The table lists formation energy and minimum direct gap for 7 crystals of space group P3m1, calculated with r2SCAN in GPAW.

\begin{tabular}{lrr}
\hline
crystal & formation energy (eV/atom) & minimum direct gap (eV) \\
\hline
Mg3Se2S & -1.53 & 3.4 \\
Mg3Cd3SeS5 & -1.21 & 2.1 \\
Al2InAs3 & -0.53 & 1.4 \\
YGaSb2 & -0.41 & 0.6 \\
Cd2PI & -0.38 & 0.4 \\
Cd4Hg2Se3S3 & -0.60 & 0.4 \\
Zn3Hg3Te5S & -0.36 & 0.1 \\
\hline
\end{tabular}

The minimum direct gap is mostly smaller where the formation energy is higher. Compare YGaSb2 with Cd4Hg2Se3S3. With −0.41 eV/atom, YGaSb2 has the higher formation energy (against −0.60 eV/atom), yet its minimum direct gap of 0.6 eV is larger than the 0.4 eV of Cd4Hg2Se3S3. The highest formation energy belongs to Zn3Hg3Te5S (−0.36 eV/atom), the lowest to Mg3Se2S (−1.53 eV/atom). For the 3 crystals that contain selenium, the mean formation energy comes to −1.11 eV/atom. The remaining crystals give −0.42 eV/atom.